Below are the calculated minimum direct gaps of 10 crystals that contain aluminium. The calculations used GLLB-SC as implemented in GPAW 26.7.0. The geometries of the crystals come from an earlier relaxation with PBE. The mean atomic mass in the table comes from the formula of each crystal rather than from the calculations.

| crystal | mean atomic mass (u) | minimum direct gap (eV) |
|---|---|---|
| AlInAsP (P3m1) | 62 | 1.5 |
| AlInAsP (R3m) | 62 | 1.5 |
| Al5InAs6 (Cm) | 58 | 2.2 |
| Al2GaAsP2 (P3m1) | 43 | 2.5 |
| AlGaCu2O4 (P-3m1) | 36 | 3.3 |
| YAl3N4 (Cmmm) | 28 | 3.6 |
| AlInO3 (Imma) | 38 | 3.7 |
| YAl2N3 (Cm) | 31 | 4.3 |
| ScAlGa2O6 (R3) | 31 | 6.5 |
| NaAlO2 (R-3m) | 20 | 8.4 |

Averaged over the 4 crystals that contain arsenic, the minimum direct gap is 1.9 eV, while the remaining crystals average 5.0 eV. There is a general tendency for a higher mean atomic mass to go with a smaller minimum direct gap. A departure from this pattern is seen for YAl2N3 and YAl3N4. Their mean atomic masses are 31 u and 28 u, so YAl2N3 has the higher mean atomic mass, but the minimum direct gaps are 4.3 eV and 3.6 eV, so the minimum direct gap of YAl2N3 is larger. Calculations of this kind do not show whether all of these crystals can be made, and some of them exist only on paper.